Electron affinity, surface energy, ionisation energy and band gap of films with (010) faces

Here are the electron affinity, surface energy, ionisation energy and band gap for 12 films with (010) faces. All values were calculated with PBEsol, using VASP.

```
crystal         crystal structure    film  electron affinity (eV)  surface energy (J/m²)  ionisation energy (eV)  band gap (eV)
CaAgSb(010)                  Pnma   9.1 Å                    3.34                  0.832                    3.72           0.38
Si4GeC3(010)                   Cm   6.4 Å                    4.31                  1.168                    4.92           0.62
Al2Ga3As5(010)                 Cm   8.1 Å                    4.17                  0.726                    5.15           0.97
ScAlN2(010)                  Pmmn   6.5 Å                    2.89                  1.194                    4.03           1.14
Ga2Se3(010)                    Cc  17.5 Å                    4.12                  0.397                    5.36           1.24
Zn3CdO4(010)                   Cm   5.0 Å                    4.64                  0.948                    5.94           1.30
Y2AlGaN4(010)                  Cm   8.7 Å                    2.17                  0.822                    3.61           1.44
ScInN2(010)                Pna2_1  10.6 Å                    2.89                  1.529                    4.54           1.65
TiSiN2O(010)                   Cc   8.7 Å                    3.38                  1.604                    5.14           1.76
MgZn3SeS3(010)                 Cm   5.8 Å                    3.41                  0.482                    6.11           2.70
GaHO2(010)                   Pnma   6.0 Å                    4.50                  1.122                    7.45           2.95
LiGaS2(010)                Pna2_1   3.9 Å                    3.44                  0.477                    6.56           3.12
```

Crystals with a higher ionisation energy mostly have a larger electron affinity as well. Compare MgZn3SeS3(010) and Si4GeC3(010): the ionisation energy is higher for MgZn3SeS3(010) (6.11 eV, against 4.92 eV), but the electron affinity is smaller (3.41 eV, against 4.31 eV). A further case is LiGaS2(010) compared with Al2Ga3As5(010). Their ionisation energy values are 6.56 eV and 5.15 eV, so the higher ionisation energy belongs to LiGaS2(010), while their electron affinity values are 3.44 eV and 4.17 eV, which means the electron affinity of LiGaS2(010) is smaller.